# Poisson's ratio, bulk modulus, transverse speed of sound and Young's modulus for a set of crystals that contain oxygen

We calculated Poisson's ratio, bulk modulus, transverse speed of sound and Young's modulus for 13 crystals that contain oxygen. The method was MACE-MPA-0, and the program was MACE 0.3.16.

\begin{tabular}{lrrrrr}
\hline
crystal & structure & Poisson's ratio & bulk modulus (GPa) & transverse speed of sound (km/s) & Young's modulus (GPa) \\
\hline
AuO2 & fluorite & 0.3722 & 214 & 2.249 & 164.5 \\
Zn2GeO4 & I-42d & 0.3481 & 114 & 2.772 & 103.9 \\
MgCo5O6 & Cm & 0.3467 & 154 & 3.363 & 141.6 \\
KSn2BiO6 & C2/m & 0.3392 & 76 & 2.304 & 73.7 \\
HfNbO4 & P-42\_1m & 0.3356 & 197 & 3.143 & 194.7 \\
Mg2SiH2O5 & Imm2 & 0.3286 & 69 & 3.490 & 70.8 \\
Ti2TaNbO8 & Pmmm & 0.3234 & 199 & 3.643 & 210.5 \\
SrTi2SnO6 & P4/mmm & 0.2813 & 179 & 4.130 & 235.4 \\
Ta2Cd2O7 & Fd-3m & 0.2812 & 164 & 3.253 & 215.6 \\
YAl3O6 & C2/m & 0.2672 & 138 & 4.479 & 192.6 \\
Ba2RuPbO6 & P4/mmm & 0.2604 & 100 & 2.776 & 144.1 \\
Ti2SiGeO8 & C2 & 0.2533 & 17 & 2.131 & 25.5 \\
Sr2ZrHfO6 & P4/m & 0.2431 & 149 & 3.826 & 230.3 \\
\hline
\end{tabular}

Crystals with a higher Young's modulus mostly have a higher bulk modulus as well. The tendency does not hold for Sr2ZrHfO6 and AuO2. Sr2ZrHfO6 has a higher Young's modulus (230.3 GPa vs. 164.5 GPa). Its bulk modulus is nonetheless lower (149 GPa vs. 214 GPa). SrTi2SnO6 has the highest Young's modulus in the table, at 235.4 GPa. Ti2SiGeO8 has the lowest, at 25.5 GPa.